**Calculated maximum gap near the Fermi level and defect formation energy of sulfur vacancies**

Listed here are 8 sulfur vacancies together with their maximum gap near the Fermi level and defect formation energy, as calculated in Quantum ESPRESSO 7.5 at the PBE level.

| crystal | crystal structure | defect | max. gap near the Fermi level (eV) | defect formation energy (eV) |
|---|---|---|---|---|
| ZnS | P6_3mc | S vacancy (site 2 of 2), +2.4% biaxial strain in the (0001) plane, cell of 31 atoms | 1.601 | 3.598 |
| MgCd5Te3S3 | Pm | S vacancy (next to 4 Cd), cell of 23 atoms | 0.997 | 2.682 |
| InCuSeS | R3m | S vacancy, cell of 27 atoms | 0.268 | 0.890 |
| GaCuSeS | I2_12_12_1 | S vacancy, cell of 31 atoms | 0.579 | 2.448 |
| Zn3TeSeS | P3m1 | S vacancy, +0.75% biaxial strain in the (0001) plane, cell of 23 atoms | 0.659 | 3.098 |
| Zn2Cd3SeS4 | R3m | S vacancy (site 2 of 4), cell of 29 atoms | 0.995 | 2.894 |
| Cd6Te2SeS3 | P3m1 | S vacancy (site 3 of 3), cell of 35 atoms | 0.260 | 2.423 |
| Al4SiGeS10 | Pmn2_1 | S vacancy (site 5 of 8), cell of 31 atoms | 1.557 | 2.880 |

Of the crystals listed, the S vacancy in ZnS has the largest maximum gap near the Fermi level (1.601 eV) and the S vacancy in Cd6Te2SeS3 the smallest (0.260 eV). On the whole, the maximum gap near the Fermi level tends to be larger where the defect formation energy is higher. The tendency does not hold for the S vacancy in Zn3TeSeS and the S vacancy in MgCd5Te3S3. Although the S vacancy in Zn3TeSeS has a higher defect formation energy (3.098 eV, against 2.682 eV for the S vacancy in MgCd5Te3S3), its maximum gap near the Fermi level of 0.659 eV is smaller than the 0.997 eV of the S vacancy in MgCd5Te3S3. The energies listed are for neutral defects, and the atoms removed or added are exchanged with the pure elements.